We calculated the maximum atomic spin moment and gap between filled and empty levels for 9 point defects in crystals that contain chromium, using PBE in SIESTA 5.4.2, and collected the results in the table that follows. The crystal structures were relaxed beforehand with PBEsol, and these calculations start from those structures.

| crystal | crystal structure | defect | max. spin moment of an atom (μB) | gap between filled and empty levels (eV) |
|---|---|---|---|---|
| MnCr2S4 | spinel | S interstitial, cell of 29 atoms | 4.221 | 0.193 |
| CrFeO3 | R32 | Fe vacancy, cell of 39 atoms | 3.732 | 0.000 |
| NaCrO2 | R-3m | F-doped, cell of 28 atoms | 3.040 | 0.368 |
| CrGeTe3 | – | Sb-doped, sheet, cell of 30 atoms | 2.966 | 0.131 |
| CrBO3 | R-3c | O interstitial, cell of 41 atoms | 2.829 | 1.406 |
| CrH12IN4Cl2 | C2/m | Se-doped, cell of 40 atoms | 2.783 | 0.187 |
| CrAsBr | R3m | C interstitial, cell of 25 atoms | 2.728 | 0.081 |
| CrGaO3 | R32 | Ga-on-Cr antisite, cell of 40 atoms | 2.631 | 1.814 |
| K3NaCr2O8 | P-3m1 | 12.5% Br | 0.855 | 0.018 |

Sorting by gap between filled and empty levels leaves the maximum atomic spin moments scattered, so for this set there is no clear link between them.